Crystals that contain tantalum: Young's modulus, formation energy, bulk modulus and volume per atom

These are my SevenNet-l3i5+D3(BJ) results from SevenNet for 11 crystals that contain tantalum, listing the Young's modulus, formation energy, bulk modulus and volume per atom of each.

| crystal | Young's modulus (GPa) | formation energy (eV/atom) | bulk modulus (GPa) | volume per atom (Å³) |
|---|---|---|---|---|
| Sc2TaNbO8 (Cmmm) | 219.63 | −3.0907 | 199 | 12.1 |
| Y6TaNbO14 (C2/m) | 216.23 | −3.4038 | 166 | 13.3 |
| Rb3Ta3B2O12 (P-62m) | 189.63 | −2.6628 | 159 | 13.6 |
| RbK2Ta3B2O12 (Amm2) | 163.58 | −2.6795 | 155 | 13.4 |
| Li2TaNbO6 (P4mm) | 154.83 | −2.5338 | 130 | 12.7 |
| Sr5Ta2Nb2O15 (P-3m1) | 126.99 | −3.0157 | 125 | 13.5 |
| Ba5Ta2Nb2O15 (P-3m1) | 148.61 | −3.0097 | 118 | 14.6 |
| Rb2TaNbO6 (I4mm) | 77.64 | −2.5323 | 61 | 16.7 |
| ScTaS6 (Pm) | 60.91 | −1.1338 | 46 | 18.8 |
| K4TaSbO6 (P3) | 45.44 | −1.9661 | 43 | 17.1 |
| YTaBr3Cl5 (P1) | 12.60 | −1.6695 | 11 | 30.4 |

In general, the bulk modulus goes down as the formation energy goes up. Where the formation energy is higher, the bulk modulus tends to be lower. I'd point to Rb3Ta3B2O12 and Sr5Ta2Nb2O15 as one exception. The formation energy is −2.6628 eV/atom for Rb3Ta3B2O12 and −3.0157 eV/atom for Sr5Ta2Nb2O15, while the bulk modulus is 159 GPa for Rb3Ta3B2O12 and 125 GPa for Sr5Ta2Nb2O15, so the bulk modulus of Rb3Ta3B2O12 is higher despite its higher formation energy. Li2TaNbO6 and Ba5Ta2Nb2O15 break the trend as well. Li2TaNbO6 has the higher formation energy of the two (−2.5338 eV/atom vs. −3.0097 eV/atom), but its bulk modulus of 130 GPa is higher than the 118 GPa I get for Ba5Ta2Nb2O15.